Films with (001) faces that contain germanium: minimum direct gap and ionisation energy

We ran PBEsol calculations in Quantum ESPRESSO 7.5 for 9 films with (001) faces that contain germanium, and the table gives their minimum direct gap and ionisation energy.

```
crystal,crystal structure,film,minimum direct gap (eV),ionisation energy (eV)
Si3Ge(001),P2/m,"20.1 Å, H-capped",0.44,4.29
Al2Ge2O7(001),C2/c,9.1 Å,3.47,7.98
Ge(001),diamond,"17.1 Å, H-capped",0.64,4.42
SrGeF6(001),Fm-3m,12.6 Å,5.82,8.82
Ge2Sn(001),C2/m,"16.2 Å, H-capped",0.15,4.43
Al4GeO8(001),C2/m,7.6 Å,1.87,6.66
SiGe(001),Pmma,"11.1 Å, H-capped",1.02,4.74
TiGe2O6(001),C2,5.8 Å,2.37,7.29
ZrGeO4(001),–,"10 Å, O at the surface",3.91,7.52
```

For the ionisation energy, the two ends of the table are Si3Ge(001) at 4.29 eV and SrGeF6(001) at 8.82 eV. Crystals with a larger minimum direct gap mostly have a higher ionisation energy as well.

The tendency does not hold for Si3Ge(001) and Ge2Sn(001). The minimum direct gap of Si3Ge(001) is larger, at 0.44 eV against 0.15 eV, but its ionisation energy is lower: 4.29 eV against 4.43 eV. The 4 crystals that contain oxygen have a mean ionisation energy of 7.36 eV. The others average 5.34 eV.